Below are the minimum direct gap, energy above the bulk and effective hole mass of 8 single layers. Every value was computed with PBE+D3(BJ) using the unnamed plane-wave code.

| crystal | minimum direct gap (eV) | energy above the bulk (J/m²) | hole mass (mₑ) |
|---|---|---|---|
| CaCdI4 | 2.611 | 0.2 | 0.8 |
| WS2 | 1.920 | 0.6 | 0.4 |
| InTe | 1.668 | 0.3 | 3.3 |
| MoSe2 | 1.556 | 0.6 | 0.7 |
| Sb2Te3 | 0.977 | 0.5 | 0.2 |
| SnSeS | 0.968 | 0.3 | 0.4 |
| Sn3Se5S | 0.785 | 0.4 | 0.4 |
| ZrGeTe4 | 0.705 | 0.5 | 0.2 |

Crystals with a larger effective hole mass mostly show a larger minimum direct gap as well, with some exceptions. This does not hold for MoSe2 and WS2. The effective hole mass of MoSe2 is larger (0.7 mₑ against 0.4 mₑ), but its minimum direct gap of 1.556 eV is smaller than the 1.920 eV of WS2. Sn3Se5S and Sb2Te3 go against the tendency as well. With 0.4 mₑ, Sn3Se5S has the larger effective hole mass (the figure for Sb2Te3 is 0.2 mₑ), but at 0.785 eV its minimum direct gap is smaller than that of Sb2Te3, 0.977 eV.